Below you find the band gaps of 7 crystals of space group P3m1. None of these values were measured. They were calculated with WC in Elk 10.4.9. All structures had been relaxed in advance. That relaxation used PBE, a different method. The column with the mean atomic mass needs no calculation. You can get it from the formula alone.

```json
[
  {"crystal": "ScAlN2", "mean atomic mass (u)": 25, "band gap (eV)": 3.1},
  {"crystal": "ScGaN2", "mean atomic mass (u)": 36, "band gap (eV)": 2.0},
  {"crystal": "ScInN2", "mean atomic mass (u)": 47, "band gap (eV)": 1.3},
  {"crystal": "Si5Ge", "mean atomic mass (u)": 36, "band gap (eV)": 0.5},
  {"crystal": "GaIn2Sb2P", "mean atomic mass (u)": 96, "band gap (eV)": 0.0},
  {"crystal": "Ga2PN", "mean atomic mass (u)": 46, "band gap (eV)": 0.0},
  {"crystal": "Cd2AsCl", "mean atomic mass (u)": 84, "band gap (eV)": 0.0}
]
```

In ScAlN2 3.1 eV, ScGaN2 2.0 eV, ScInN2 1.3 eV, the other elements stay the same. Only one element moves down a group. The band gap goes down at every step of this series. The mean atomic mass and the band gap tend to move in opposite directions. Where the mean atomic mass is higher, the band gap is usually smaller. A few crystals may not follow this. Not every crystal follows this trend. Compare ScInN2 with Si5Ge. ScInN2 has the higher mean atomic mass of the two, 47 u against 36 u. Yet its band gap is larger, 1.3 eV against 0.5 eV. Let us compare averages. The 3 crystals that contain scandium have a mean band gap of 2.1 eV. The rest have a mean band gap of 0.1 eV.